## Worked example with point defects in crystals that contain aluminium: outward shift of the neighbours, defect formation energy, maximum gap near the Fermi level and maximum shift of a host atom

The table below lists the outward shift of the neighbours, defect formation energy, maximum gap near the Fermi level and maximum shift of a host atom of 11 point defects in crystals that contain aluminium, all calculated with PBE in VASP 6.6.1.

```
crystal      crystal structure                                                     defect  mean outward shift of neighbours (Å)  defect formation energy (eV)  max. gap near the Fermi level (eV)  max. shift of a host atom (Å)
Mg2AlGa3O8                  Cm                 Ga vacancy (4-fold site), cell of 27 atoms                                  0.23                         8.462                                2.57                           0.26
AlInO3                     R3c                        In-on-Al antisite, cell of 40 atoms                                  0.16                         4.412                                2.28                           0.20
Al2AsP                   P-4m2                         Al-on-P antisite, cell of 32 atoms                                  0.14                         3.977                                0.25                           0.23
Al3Ga2As2P3                 Cm          As-on-Al antisite (next to 4 P), cell of 30 atoms                                  0.14                         2.622                                0.55                           0.17
LaYAl2O6                   R32                         La-on-Y antisite, cell of 40 atoms                                  0.11                        −0.056                                4.43                           0.11
GaAlP2                     R3m                        Al-on-Ga antisite, cell of 28 atoms                                 −0.01                        −0.416                                1.64                           0.01
AlGa3InSb5                Imm2                 Sb vacancy (site 3 of 5), cell of 29 atoms                                 −0.04                         2.838                                0.25                           0.90
Al2Ga3InN6                  Cm  N vacancy (next to 1 Al, 1 Ga and 2 In), cell of 35 atoms                                 −0.07                         2.360                                2.19                           0.25
Al2In3As3P2                R3m         Al-on-In antisite (next to 4 As), cell of 30 atoms                                 −0.15                        −0.668                                0.40                           0.17
Al2InP3                   Pmm2                  P vacancy (site 3 of 4), cell of 23 atoms                                 −0.19                         3.465                                0.51                           0.81
Al2GaInN4                P-42m                        Al-on-In antisite, cell of 32 atoms                                 −0.20                        −3.223                                1.89                           0.20
```

- As a general pattern, the defect formation energy tends to be higher where the outward shift of the neighbours is larger. Some crystals may not follow it.
- Not every pair follows it. Compare the La-on-Y antisite in LaYAl2O6 and the P vacancy in Al2InP3: the outward shift of the neighbours of the La-on-Y antisite in LaYAl2O6 is 0.11 Å, that of the P vacancy in Al2InP3 is −0.19 Å, but for the defect formation energy we find −0.056 eV for the La-on-Y antisite in LaYAl2O6 and 3.465 eV for the P vacancy in Al2InP3, so the defect formation energy of the La-on-Y antisite in LaYAl2O6 is lower.
- For a further exception, take the Al-on-Ga antisite in GaAlP2 and the N vacancy in Al2Ga3InN6. You would expect the Al-on-Ga antisite in GaAlP2, with the larger outward shift of the neighbours of −0.01 Å against −0.07 Å, to follow the trend. Its defect formation energy, however, is lower: −0.416 eV for the Al-on-Ga antisite in GaAlP2 compared with 2.360 eV for the N vacancy in Al2Ga3InN6.

Here every defect is neutral, and the energies assume that atoms are exchanged with the pure elements.